# Calculated maximum atomic spin moments for crystals of four elements

For 14 crystals of four elements I calculated the maximum atomic spin moments with r2SCAN, using VASP. The results are in the table. Before these calculations I had relaxed all crystal structures with PBE+U. The mean atomic mass in the table is not a calculated result. It follows from the formula.

```
crystal	max. spin moment of an atom (μB)	mean atomic mass (u)
CrTlRhO4 (C2/c)	2.8	60.5
Ba3CrRu2O9 (P6_3/mmc)	2.6	54.0
V3Ag2BiO8 (P2/c)	1.8	50.4
CsKCrO3 (Cmce)	1.8	45.3
Sr2CoCu2O5 (C2)	2.1	44.1
Ba2V2MnO9 (P2_1)	2.9	41.1
MgV3HgO8 (P6_3mc)	1.0	38.9
RbFeMo2O8 (P-3m1)	4.2	38.4
Ca2NbVO6 (P2_1/m)	1.7	32.0
Li2Ni2SbO6 (C222_1)	1.6	31.7
TiV2AgF11 (C2/m)	1.8	31.1
CaMn3NiO8 (R-3m)	3.0	30.1
Ca6V3FeO12 (R32)	3.6	29.1
CaCo2B2O6 (I4cm)	2.6	25.1
```

I get the largest maximum atomic spin moment for RbFeMo2O8, at 4.2 μB, and the smallest maximum atomic spin moment for MgV3HgO8, at 1.0 μB. I see no clear relation between mean atomic mass and maximum atomic spin moment in this table. The mean atomic mass is almost equal for MgV3HgO8 and RbFeMo2O8, 38.9 u against 38.4 u, yet the maximum atomic spin moment differs clearly, 1.0 μB against 4.2 μB.